Below are the effective hole mass, effective electron mass and volume per atom of 13 crystals of four elements. We calculated them with vdW-DF-cx, using SIESTA.

| crystal | hole mass (mₑ) | electron mass (mₑ) | volume per atom (Å³) |
|---|---|---|---|
| Mg2Cd3Hg3Se8 (P222) | 0.159 | 0.057 | 28.62 |
| Li2WSnO6 (R3) | 2.829 | 0.731 | 10.70 |
| LaAl2BiO6 (P4/nbm) | 1.047 | 0.588 | 10.89 |
| ZnHgSeS (R3m) | 0.104 | 0.039 | 24.57 |
| LiTiAlPd (F-43m) | 1.150 | 1.856 | 14.38 |
| TaPb2BiO6 (R-3) | 1.596 | 0.731 | 15.11 |
| Sc2GaInSe6 (R3) | 0.791 | 0.251 | 24.09 |
| GaAsP2S6 (R3) | 0.889 | 1.160 | 22.00 |
| ZrHfPb2O6 (I4mm) | 0.562 | 0.308 | 14.34 |
| AlGa2SbAs2 (Cm) | 0.082 | 0.036 | 25.48 |
| Al2Ga2InP5 (Imm2) | 0.252 | 0.351 | 21.79 |
| Mg3Zn4Se4S3 (Imm2) | 0.443 | 0.161 | 23.44 |
| K2NaRhF6 (Fm-3m) | 6.022 | 1.925 | 14.78 |

On the whole, a crystal with a larger effective hole mass has a smaller volume per atom. This is a tendency, not a law. Compare TaPb2BiO6 and ZrHfPb2O6. TaPb2BiO6 has the larger effective hole mass, 1.596 mₑ against 0.562 mₑ. But its volume per atom, 15.11 Å³, is larger than the 14.34 Å³ of ZrHfPb2O6. For the 4 crystals that contain oxygen, the volume per atom averages 12.76 Å³. For all the others it averages 22.13 Å³. Mg2Cd3Hg3Se8 has the largest volume per atom in the table, at 28.62 Å³. Li2WSnO6 has the smallest volume per atom, at 10.70 Å³.

A calculation cannot show that a crystal can be made. Some of those listed exist only on paper.